Shear modulus and elastic constant C11 for a set of crystals of space group R-3 that contain oxygen

The table below lists the shear modulus and elastic constant C11 of 9 crystals of space group R-3 that contain oxygen, as calculated with rigid-ion Morse in LAMMPS.

| crystal | shear modulus (GPa) | C11 (GPa) |
|---|---|---|
| ZnGeO3 | 88.4 | 388 |
| Sc4Zr2TiO12 | 109.5 | 389 |
| Sc2O3 | 88.8 | 343 |
| MgSnO3 | 68.9 | 286 |
| Zn2SiSnO6 | 44.7 | 206 |
| GeSn3O8 | 127.8 | 446 |
| Li8GeO6 | 41.3 | 188 |
| Sc4Zr3O12 | 111.0 | 388 |
| MgSiO3 | 76.8 | 362 |

Taken as a whole, the data suggest that a higher shear modulus is usually accompanied by a higher elastic constant C11. One departure from this pattern concerns Sc2O3 and ZnGeO3. The shear modulus of Sc2O3 is higher (88.8 GPa against 88.4 GPa), while its elastic constant C11 is lower (343 GPa against 388 GPa). The elastic constant C11 ranges from 188 GPa for Li8GeO6 to 446 GPa for GeSn3O8.